The table below lists the surface energy and band gap of 7 films with (100) faces that contain gallium, all calculated with PBEsol in Quantum ESPRESSO.

| crystal | crystal structure | film | surface energy (J/m²) | band gap (eV) |
|---|---|---|---|---|
| GaInO3(100) | C2/m | 6.3 Å | 0.48 | 1.972 |
| Al2Ga2P3Cl3(100) | C2 | 5.1 Å | 0.55 | 1.230 |
| Ga2In3P5(100) | I-4m2 | 8.0 Å | 0.72 | 1.105 |
| Ga3AsP2(100) | Imm2 | 7.8 Å | 0.80 | 1.058 |
| Al2Ga2InAs5(100) | I-4m2 | 8.1 Å | 0.68 | 0.873 |
| AlGaInN3(100) | P2_1 | 4.9 Å | 1.79 | 0.820 |
| Zr3Ga2(100) | P4/mbm | 10.9 Å | 2.21 | 0.000 |

The surface energy and the band gap broadly move in opposite directions: where the surface energy is higher, the band gap is usually smaller. Among the departures from this tendency is Ga2In3P5(100). Its surface energy of 0.72 J/m² exceeds the 0.68 J/m² of Al2Ga2InAs5(100), whereas its band gap (1.105 eV) is larger than the 0.873 eV found for Al2Ga2InAs5(100).